Using PBEsol as implemented in VASP, we obtain the distance to the site's neighbours and change in volume per atom of 13 point defects in crystals that contain silicon, shown in the table.

<table>
<tr><th>crystal</th><th>crystal structure</th><th>defect</th><th>mean distance to neighbours (Å)</th><th>change in volume (%)</th></tr>
<tr><td>Si3Sn</td><td>P-3m1</td><td>B-doped, cell of 32 atoms</td><td>2.13</td><td>−2.86</td></tr>
<tr><td>Si2Ge3Sn2C</td><td>Pm</td><td>12.5% Sb</td><td>2.35</td><td>0.36</td></tr>
<tr><td>Ni4Si3Ge</td><td>Pm</td><td>16.7% Zn</td><td>2.52</td><td>0.70</td></tr>
<tr><td>TiSiC2</td><td>P6_3mc</td><td>Nb-doped, cell of 32 atoms</td><td>2.03</td><td>0.78</td></tr>
<tr><td>Si3Ge3N8</td><td>R3</td><td>6.25% C</td><td>1.86</td><td>1.11</td></tr>
<tr><td>CaSi</td><td>Cmcm</td><td>6.25% Sb</td><td>2.71</td><td>1.41</td></tr>
<tr><td>Mo2Si3Ge</td><td>Amm2</td><td>5.56% In</td><td>2.72</td><td>1.80</td></tr>
<tr><td>PtSi</td><td>Pnma</td><td>12.5% In</td><td>2.74</td><td>3.27</td></tr>
<tr><td>ZrSiO4</td><td>F-43m</td><td>Ga-doped, cell of 24 atoms</td><td>1.82</td><td>4.11</td></tr>
<tr><td>Si</td><td>I4_1/amd</td><td>6.25% In</td><td>2.74</td><td>5.06</td></tr>
<tr><td>SiGe5N8</td><td>R-3m</td><td>Bi-doped, cell of 28 atoms</td><td>2.12</td><td>5.57</td></tr>
<tr><td>Li2Si2O5</td><td>Ccc2</td><td>25% Cd</td><td>2.43</td><td>5.87</td></tr>
<tr><td>Si2GeN4</td><td>Pm</td><td>12.5% S</td><td>2.16</td><td>10.09</td></tr>
</table>

Si2GeN4 with 12.5% S has the largest change in volume per atom in the table (10.09 %), and B-doped Si3Sn has the smallest change in volume per atom (−2.86 %). We find no clear connection between the distance to the site's neighbours and the change in volume per atom of these crystals. The mean change in volume per atom is 5.59 % among the 3 crystals that contain nitrogen and 2.05 % among the others. B-doped Si3Sn and Bi-doped SiGe5N8 have nearly the same distance to the site's neighbours (2.13 Å and 2.12 Å), but their change in volume per atom differs clearly (−2.86 % against 5.57 %).